### Mean nearest-neighbour distance, band gap and Fermi velocity of crystals that contain sodium

For 6 crystals that contain sodium, mean nearest-neighbour distance, band gap and Fermi velocity were calculated with PBE, using GPAW. The table gives the results.

```
crystal,structure,mean nearest-neighbour distance (Å),band gap (eV),mean Fermi velocity (×10⁵ m/s)
NaLiO2,P4/mmm,2.2593,0.0,1.130
NaTl,CsCl type,3.3313,0.0,9.779
NaIn,R-3m,3.3698,0.0,8.908
NaGaTeSe,P4/mmm,2.8655,0.0,2.862
NaIn,Fd-3m,3.2186,0.0,7.460
NaSi,rock salt,2.9374,0.0,6.291
```

Mostly, the mean nearest-neighbour distance is larger in crystals whose Fermi velocity is higher. NaTl and NaIn (R-3m) go against this. NaTl has the higher Fermi velocity (9.779 ×10⁵ m/s against 8.908 ×10⁵ m/s), yet its mean nearest-neighbour distance is smaller: 3.3313 Å against 3.3698 Å.